# Computed density, volume per atom and degree of spin polarisation near the Fermi level across crystals that contain iron

We ran PBEsol calculations in Quantum ESPRESSO for 11 crystals that contain iron. The table gives the resulting density, volume per atom and degree of spin polarisation near the Fermi level for each of them.

```
crystal,structure,density (g/cm³),volume per atom (Å³),degree of spin polarisation (%)
TiFeO3,R3c,5.0,10.099,100
FeSi,rock salt,5.6,12.525,61
Mn3Zn4Fe,P4/mmm,8.0,12.492,41
MnFe6,C2/m,8.5,10.837,51
Mn3Fe5,Cmm2,8.6,10.761,45
FeNi3,P4/mmm,9.1,10.585,70
FeCo3Ni3Pd,P4mm,9.6,11.092,70
FeCoPd,Pmm2,9.9,12.339,60
Fe3Co2Pt,P4/mmm,11.3,11.772,54
HfFe2,cubic Laves,11.8,13.627,1
MnFeCo3Pt3,R-3m,14.2,12.754,43
```

At the top of the range, the degree of spin polarisation near the Fermi level of TiFeO3 is highest, at 100 %. At the bottom sits HfFe2, with 1 %. There is a general tendency for a larger volume per atom to come with a lower degree of spin polarisation near the Fermi level, with some exceptions. Not every crystal fits, though. FeSi has a volume per atom of 12.525 Å³ against 10.761 Å³ for Mn3Fe5, but its degree of spin polarisation near the Fermi level, at 61 %, is higher than the 45 % of Mn3Fe5.